## The density of states near the Fermi level and work function of films that contain zirconium

The table below holds the density of states near the Fermi level and work function of 17 films that contain zirconium, obtained from PBE calculations performed in CP2K. The crystal structures were relaxed beforehand with PBEsol.

| crystal | crystal structure | film | DOS within 0.2 eV of the Fermi level (states/eV per atom) | work function (eV) |
|---|---|---|---|---|
| Zr3CN2(001) | Immm | 19.5 Å | 0.30 | 2.52 |
| ZrHfNbN3(110) | I4mm | 8.9 Å | 0.35 | 2.53 |
| ZrN(110) | rock salt | 19.3 Å | 0.37 | 2.70 |
| ZrPtSi2(010) | Pmc2_1 | 13.9 Å | 0.66 | 2.99 |
| Zr2N(001) | rutile | 8.2 Å | 0.84 | 3.05 |
| Zr5HfN6(010) | C2/m | 4.8 Å | 0.65 | 3.06 |
| ZrWC(11-20) | P3m1 | 4.7 Å | 0.60 | 3.32 |
| ZrRuP(10-10) | P-62m | 11.1 Å | 0.67 | 3.54 |
| ZrTi2Si6(100) | – | 7 Å, Zr at the surface | 0.64 | 3.64 |
| ZrSiGe(001) | C2/c | 11.3 Å | 0.47 | 3.65 |
| ZrMoN2(11-20) | P-6m2 | 5.9 Å | 0.69 | 3.74 |
| ZrHfN2(11-20) | P-6m2 | 9.4 Å | 0.50 | 3.81 |
| ZrNb3C4(11-20) | R-3m | 4.8 Å | 0.58 | 3.82 |
| Zr2Ag(001) | I4/mmm | 17.9 Å | 1.00 | 3.84 |
| ZrHfC2(110) | P4/mmm | 7.0 Å | 0.19 | 3.86 |
| MgZr3(111) | Cu3Au type | 5.1 Å | 1.51 | 4.09 |
| ZrHf2MoPb2(001) | Immm | 22.7 Å | 0.56 | 4.15 |

Across these crystals, the work function does not follow the density of states near the Fermi level in any evident way. For the 4 crystals that contain carbon, the density of states near the Fermi level averages 0.42 states/eV per atom, compared with 0.69 states/eV per atom for the rest.